## Volume per atom and maximum zone-centre phonon frequency without LO shift of crystals of space group P6_3mc that contain carbon

For 15 crystals of space group P6_3mc that contain carbon, the volume per atom and maximum zone-centre phonon frequency without LO shift were calculated with PBEsol using GPAW 26.7.0. The results are given in the table.

```
crystal	volume per atom (Å³)	max. phonon at Γ, no LO shift (cm⁻¹)
Ge3C	17.103	621.43
SnC	15.855	650.42
HfC	14.338	665.13
AlTlCO	13.297	710.88
WC	12.439	721.14
WSiC2	11.542	778.25
VBC2	8.783	782.53
AlInCO	12.296	786.86
TaGaC2	13.576	839.45
VAlC2	11.555	842.54
NbBC2	10.044	845.86
TaBC2	10.285	857.29
SiSnC2	13.038	884.88
GeSiC2	11.198	887.67
SiC	10.405	908.15
```

The largest volume per atom in the table is found for Ge3C, with 17.103 Å³. The smallest volume per atom is that of VBC2, with 8.783 Å³. The volume per atom tends to decrease as the maximum zone-centre phonon frequency without LO shift increases: crystals whose maximum zone-centre phonon frequency without LO shift is higher mostly have a smaller volume per atom. Compared with VBC2, SiSnC2 has a higher maximum zone-centre phonon frequency without LO shift (884.88 cm⁻¹ against 782.53 cm⁻¹) and nevertheless a larger volume per atom (13.038 Å³ against 8.783 Å³).